The table below lists the elastic constant C13, Young's modulus, formation energy and elastic constant C12 of 14 crystals of four elements, all calculated with PBEsol in VASP 6.6.1.

```
crystal,structure,C13 (GPa),Young's modulus (GPa),formation energy (eV/atom),C12 (GPa)
Zn2BeSe2S,P3m1,43.2,87,-0.70,49.4
Li2Cu2TeSe,P4mm,33.8,54,-0.59,7.7
NbW2CN2,P-6m2,202.9,621,-0.71,204.3
SrMnTeO6,P312,61.0,131,-1.93,107.5
AgPdSnSb,P3m1,60.2,72,-0.26,86.5
HfTi2CN2,P-3m1,164.1,458,-1.64,124.7
Cu2HgSiTe4,I-42m,47.4,60,-0.09,46.2
KMg4As2P,P4/mmm,8.3,32,-0.62,14.2
In4AsP2N,R3m,44.9,78,-0.02,47.9
ScGaCu2O4,R-3m,109.3,136,-1.90,81.6
CsPbBrCl2,P4/mmm,7.0,25,-1.49,8.6
NaSr2AsI2,P-6m2,11.1,29,-1.39,19.5
Sc2GaInSe6,R3,50.9,60,-1.01,59.2
KSnPBr2,P-6m2,14.6,22,-0.70,28.3
```

As a rough rule in this table, the elastic constant C12 is higher for crystals whose elastic constant C13 is higher, although not every pair follows it. One pair that goes against the trend is Li2Cu2TeSe and KMg4As2P. The elastic constant C13 is 33.8 GPa for Li2Cu2TeSe and 8.3 GPa for KMg4As2P, while the elastic constant C12 is 7.7 GPa and 14.2 GPa, so the elastic constant C12 of Li2Cu2TeSe is lower despite its higher elastic constant C13. The elastic constant C12 spans from 7.7 GPa for Li2Cu2TeSe up to 204.3 GPa for NbW2CN2.